# Table of volume per atom and density for crystals that contain antimony

Calculations with PW91 in GPAW provided the volume per atom and density of the 10 crystals that contain antimony in the table. The mean atomic mass is not a calculated result but follows directly from the chemical formula.

| crystal | structure | volume per atom (Å³) | density (g/cm³) | mean atomic mass (u) |
|---|---|---|---|---|
| SnSb | rock salt | 29.438 | 6.8 | 120 |
| Nb3Sb | Pm-3n | 18.467 | 9.0 | 100 |
| Al2SbAs | Pmn2_1 | 26.564 | 3.9 | 63 |
| Ga2SbP | Pmc2_1 | 25.207 | 4.8 | 73 |
| NiSb | NiAs type | 17.590 | 8.5 | 90 |
| Ga3SbAs2 | I-4m2 | 25.819 | 5.2 | 80 |
| ScGeSbTe4 | I-4m2 | 30.990 | 5.7 | 107 |
| AlGa2Sb3 | P3m1 | 29.889 | 4.9 | 89 |
| LiSbS2 | P2_1/m | 21.812 | 3.7 | 48 |
| GaIn3SbAs3 | Amm2 | 29.576 | 5.3 | 95 |

In general, the density is higher where the mean atomic mass is higher. Compared with Nb3Sb, SnSb has a higher mean atomic mass (120 u against 100 u) and nevertheless a lower density (6.8 g/cm³ against 9.0 g/cm³).

The volume per atom is 29.438 Å³ for SnSb and 18.467 Å³ for Nb3Sb. This difference outweighs the higher mean atomic mass of SnSb, which is therefore the less dense of the two. NiSb and AlGa2Sb3 have nearly the same mean atomic mass (90 u and 89 u) but clearly different values of density (8.5 g/cm³ and 4.9 g/cm³). Among the listed crystals, the density is highest for Nb3Sb (9.0 g/cm³) and lowest for LiSbS2 (3.7 g/cm³).